Band gap and density for a set of crystals of three elements

The table below lists the band gap and density of 7 crystals of three elements, all calculated with r2SCAN+D3(BJ) in VASP.

```
crystal	structure	band gap (eV)	density (g/cm³)
Re4Te3Se5	P3m1	0.00	9.30
W4Te5Se3	Pm	0.00	9.24
BiSeCl	P6_3mc	1.61	6.03
SnSeS	P2/m	1.10	5.16
CdSiN2	P-6m2	0.00	4.92
MgGeN2	Pna2_1	3.35	4.43
Cs2SnCl6	Fm-3m	3.13	3.61
```

A tendency can be seen for the band gap to be smaller in crystals whose density is higher. BiSeCl and CdSiN2 run against this tendency: the density of BiSeCl is higher (6.03 g/cm³ against 4.92 g/cm³), yet its band gap is larger (1.61 eV against 0.00 eV). Taken on their own, the 4 crystals that contain selenium give a mean band gap of 0.68 eV, against 2.16 eV for the rest.